Computed density and volume per atom, crystals of space group I4/mcm

Below are density and volume per atom for 7 crystals of space group I4/mcm. All values come from PET-OMat-S+D3(BJ) calculations run in UPET.

```
crystal	density (g/cm³)	volume per atom (Å³)
MgTiO3	3.823	10.4
NaAlTe2	4.610	27.5
KInTe2	5.070	33.5
MgSnO3	5.292	12.0
NaGaTe2	5.303	27.2
LaAlO3	6.525	10.9
AgAuF4	6.985	15.1
```

AgAuF4 and MgTiO3 mark the two ends of the range in density, with 6.985 g/cm³ and 3.823 g/cm³. The table shows no clear relation between volume per atom and density. To obtain density in g/cm³, divide the mean atomic mass (in u) by the volume per atom (in Å³) and multiply by 1.6605.